Computed maximum gap near the Fermi level and maximum atomic spin moment of selected point defects in crystals that contain oxygen

The table below gives the maximum gap near the Fermi level and maximum atomic spin moment of 10 point defects in crystals that contain oxygen, which I calculated with PBEsol in VASP 6.6.1. All structures used here had first been relaxed with r2SCAN.

| crystal | crystal structure | defect | max. gap near the Fermi level (eV) | max. spin moment of an atom (μB) |
|---|---|---|---|---|
| VCrO4 | Cmcm | 25% Hf | 0.598 | 2.634 |
| MgZnGeO4 | Imma | Cu-doped, cell of 28 atoms | 0.761 | 0.602 |
| BaSrHf2O6 | Cmmm | 25% Fe | 0.902 | 3.272 |
| Li2ZrTeO6 | R3 | Zr vacancy, cell of 39 atoms | 2.340 | 0.564 |
| TaInO4 | P2/c | In vacancy, cell of 23 atoms | 3.045 | 0.536 |
| MgO | wurtzite | Mg vacancy, cell of 47 atoms | 3.142 | 0.386 |
| KBe2BO3F2 | R32 | Cl-doped, cell of 36 atoms | 3.348 | 0.276 |
| MgCdC2O6 | R-3 | Li-doped, cell of 40 atoms | 3.596 | 0.054 |
| LaScSi2O7 | C2 | La interstitial, cell of 34 atoms | 3.797 | 0.205 |
| Sc2AlGaO6 | R3 | Al vacancy, cell of 39 atoms | 4.273 | 0.397 |

The maximum atomic spin moment is largest for BaSrHf2O6 with 25% Fe and smallest for Li-doped MgCdC2O6. Crystals with a larger maximum atomic spin moment mostly have a smaller maximum gap near the Fermi level. The tendency does not hold for the Al vacancy in Sc2AlGaO6 and Cl-doped KBe2BO3F2. Although the Al vacancy in Sc2AlGaO6 has the larger maximum atomic spin moment, 0.397 μB compared with 0.276 μB, its maximum gap near the Fermi level of 4.273 eV is larger than the 3.348 eV of Cl-doped KBe2BO3F2.